Here are 8 films with (11-20) faces that contain iodine with their mean nearest-neighbour distance and surface energy. Every value comes from a PET-OMat-S calculation in UPET.

```json
[
  {"crystal": "KMgNiIO6(11-20)", "crystal structure": "P312", "film": "5.2 Å", "mean nearest-neighbour distance (Å)": 2.00, "surface energy (J/m²)": 0.981},
  {"crystal": "Ni2AsI(11-20)", "crystal structure": "P-6m2", "film": "3.7 Å", "mean nearest-neighbour distance (Å)": 2.39, "surface energy (J/m²)": 0.159},
  {"crystal": "AgBiAsI(11-20)", "crystal structure": "P3m1", "film": "4.3 Å", "mean nearest-neighbour distance (Å)": 2.60, "surface energy (J/m²)": 0.172},
  {"crystal": "Mg2AsI(11-20)", "crystal structure": "R3m", "film": "11.2 Å", "mean nearest-neighbour distance (Å)": 2.61, "surface energy (J/m²)": 0.264},
  {"crystal": "SrZrPI(11-20)", "crystal structure": "R3m", "film": "8.1 Å", "mean nearest-neighbour distance (Å)": 2.74, "surface energy (J/m²)": 0.523},
  {"crystal": "Y3Si2I(11-20)", "crystal structure": "P-3m1", "film": "4.1 Å", "mean nearest-neighbour distance (Å)": 2.76, "surface energy (J/m²)": 0.899},
  {"crystal": "Na3I2Br(11-20)", "crystal structure": "P-6m2", "film": "8.6 Å", "mean nearest-neighbour distance (Å)": 3.00, "surface energy (J/m²)": 0.142},
  {"crystal": "LaI(11-20)", "crystal structure": "NiAs type", "film": "8.0 Å", "mean nearest-neighbour distance (Å)": 3.26, "surface energy (J/m²)": 0.486}
]
```

Plot mean nearest-neighbour distance against surface energy for this set and you get a scatter without an obvious trend. The mean surface energy is 0.198 J/m² for the 3 crystals that contain arsenic and 0.606 J/m² for all the others.